Table of degree of spin polarisation near the Fermi level, maximum atomic spin moment and density of states near the Fermi level for crystals of space group P-3m1

Using FLEUR and PBEsol, the degree of spin polarisation near the Fermi level, maximum atomic spin moment and density of states near the Fermi level were calculated for 13 crystals of space group P-3m1, as listed in the table below. The mean atomic mass in the table is not a calculated result. It follows directly from the formula.

```
crystal     degree of spin polarisation (%)  max. spin moment of an atom (μB)  DOS within 0.2 eV of the Fermi level (states/eV per atom)  mean atomic mass (u)
Ni2Pd                                  77.3                               0.8                                                        1.7                  74.6
Ce2O3                                  93.7                               0.8                                                        1.7                  65.6
VPtTe4                                 65.8                               1.7                                                        0.6                 126.1
CoNi2                                  73.1                               1.7                                                        1.2                  58.8
SrMn2P2                                15.5                               1.8                                                        0.7                  51.9
Sr2TiCrTe6                             11.3                               2.6                                                        0.6                 104.1
Fe3Co2Ni                               75.1                               2.7                                                        1.2                  57.3
Fe2Pd                                  72.3                               2.8                                                        1.1                  72.7
CrPtTe4                                18.9                               2.9                                                        0.3                 126.2
SrMn2Sb2                               49.5                               3.0                                                        1.2                  88.2
CrCuTe2                                59.7                               3.1                                                        0.3                  92.7
Sr2TiMnTe6                             14.2                               3.1                                                        0.6                 104.4
Eu3SO2                                 90.7                               6.7                                                        1.3                  86.7
```

A higher degree of spin polarisation near the Fermi level tends to come with a higher density of states near the Fermi level in this table. CrCuTe2 and SrMn2P2 go against this: CrCuTe2 has a degree of spin polarisation near the Fermi level of 59.7 % and SrMn2P2 one of 15.5 %, but the density of states near the Fermi level is 0.3 states/eV per atom for CrCuTe2 and 0.7 states/eV per atom for SrMn2P2, so that of CrCuTe2 is lower. Looking at the degree of spin polarisation near the Fermi level, Sr2TiCrTe6 is at the low end of the table with 11.3 % and Ce2O3 at the high end with 93.7 %.